Using VASP with PBE, we calculated the volume per atom and density of 9 crystals of space group I4/mmm, and the results are collected in the table. The mean atomic mass needs no calculation beyond the formula itself.

\begin{tabular}{lrrr}
\hline
crystal & volume per atom (Å³) & mean atomic mass (u) & density (g/cm³) \\
\hline
In2W & 20.1 & 137.83 & 11.4 \\
Os2Si & 13.5 & 136.18 & 16.8 \\
Sn4Se3S & 27.2 & 92.98 & 5.7 \\
AlIn3 & 25.0 & 92.86 & 6.2 \\
CsC2 & 19.4 & 52.31 & 4.5 \\
RbN & 28.5 & 49.74 & 2.9 \\
Ti2CCl2 & 16.4 & 35.73 & 3.6 \\
Ca3B & 25.5 & 32.76 & 2.1 \\
MnO3 & 8.5 & 25.73 & 5.0 \\
\hline
\end{tabular}

In general, a higher mean atomic mass goes with a higher density in this table. RbN and MnO3 run against this tendency: RbN has the higher mean atomic mass of the two (49.74 u against 25.73 u), yet its density is lower (2.9 g/cm³ against 5.0 g/cm³). Despite heavier atoms, RbN is less dense than MnO3. Its volume per atom is 28.5 Å³, against 8.5 Å³. Since density is mean atomic mass divided by volume per atom, this accounts for the difference. Values of density range from 2.1 g/cm³ for Ca3B up to 16.8 g/cm³ for Os2Si.

PBE usually gives volumes slightly larger than measured, and so densities slightly too low.